# Calculated maximum atomic spin moment and gap between filled and empty levels of point defects in crystals that contain germanium

VASP was used with PBE0 to calculate the maximum atomic spin moment and gap between filled and empty levels of 6 point defects in crystals that contain germanium. The table gives the results. The geometries were not relaxed in these runs. They had been relaxed with PBEsol before.

```
crystal,crystal structure,defect,max. spin moment of an atom (μB),gap between filled and empty levels (eV)
Si3GeO8,C2/m,"N-doped, cell of 36 atoms",0.60,3.7
GeSnSe4,I-4,12.5% Al,0.03,0.8
Ge3N4,I-43d,"Ge vacancy, cell of 27 atoms",0.57,2.3
Ti3GeO8,C222,4.17% N,0.55,3.0
Hf2GeO6,C222,"In-doped, cell of 36 atoms",0.19,1.1
ZnCu2GeTe4,I-4,"25% Co, +0.8% biaxial strain in the (001) plane",2.06,0.0
```

No clear trend links the maximum atomic spin moment to the gap between filled and empty levels in these crystals. For ZnCu2GeTe4 with 25% Co, the maximum atomic spin moment is 2.06 μB. No other crystal here reaches that. At the other end stands GeSnSe4 with 12.5% Al, with 0.03 μB.